Change in volume per atom and maximum gap near the Fermi level for a set of point defects in crystals that contain aluminium

This table holds the change in volume per atom and maximum gap near the Fermi level that I calculated for 8 point defects in crystals that contain aluminium. The calculations were done with PBEsol in VASP.

| crystal | crystal structure | defect | change in volume (%) | max. gap near the Fermi level (eV) |
|---|---|---|---|---|
| AlGa2AsP2 | P3m1 | Ge-doped, cell of 24 atoms | 0.4 | 0.716 |
| AlGa2P3 | P3m1 | In-doped, cell of 48 atoms | 0.8 | 1.391 |
| NaAlI4 | Pnma | K-doped, cell of 24 atoms | 3.5 | 3.393 |
| AlP | Imm2 | Se-doped, −1% biaxial strain in the (110) plane, cell of 32 atoms | 0.4 | 1.178 |
| AlBiO3 | R3c | 25% Sn | 6.0 | 2.655 |
| Al4GaSb5 | Imm2 | Hg-doped, cell of 30 atoms | 0.7 | 0.767 |
| Na3AlP2 | Ibam | 12.5% Te | 5.0 | 1.272 |
| Al3Ga2InAs6 | Pm | Si-doped, cell of 24 atoms | 0.1 | 0.366 |

The largest maximum gap near the Fermi level in the table belongs to K-doped NaAlI4 (3.393 eV), the smallest to Si-doped Al3Ga2InAs6 (0.366 eV). Sorting by change in volume per atom shows a tendency: the crystals with a larger change in volume per atom mostly have a larger maximum gap near the Fermi level. AlBiO3 with 25% Sn and K-doped NaAlI4 are an exception. AlBiO3 with 25% Sn has the larger change in volume per atom (6.0 % against 3.5 %). Yet its maximum gap near the Fermi level is smaller, at 2.655 eV against 3.393 eV. Among the entries, 4 crystals contain gallium. Their mean maximum gap near the Fermi level comes to 0.810 eV, while the remaining crystals give 2.124 eV.